All of the numbers in the following table come from calculations with optB88-vdW, run in SIESTA 5.4.2. They give the mean nearest-neighbour distance, band gap and density of states near the Fermi level of 6 crystals that contain oxygen.

<table>
<tr><th>crystal</th><th>mean nearest-neighbour distance (Å)</th><th>band gap (eV)</th><th>DOS within 0.2 eV of the Fermi level (states/eV per atom)</th></tr>
<tr><td>Mg2CuGeO4 (Cm)</td><td>2.06</td><td>0.00</td><td>0.31</td></tr>
<tr><td>Nb4P2O (P-6m2)</td><td>2.29</td><td>0.00</td><td>0.49</td></tr>
<tr><td>In2O (Pn-3m)</td><td>2.27</td><td>0.00</td><td>0.64</td></tr>
<tr><td>Zn3SnO (Pm-3m)</td><td>2.33</td><td>0.00</td><td>0.41</td></tr>
<tr><td>FeO (P4_2/mmc)</td><td>1.91</td><td>0.00</td><td>0.99</td></tr>
<tr><td>LiNb2O5 (Cmmm)</td><td>2.08</td><td>0.00</td><td>0.21</td></tr>
</table>

The mean nearest-neighbour distance and the density of states near the Fermi level do not seem to follow each other in any clear way for the crystals listed.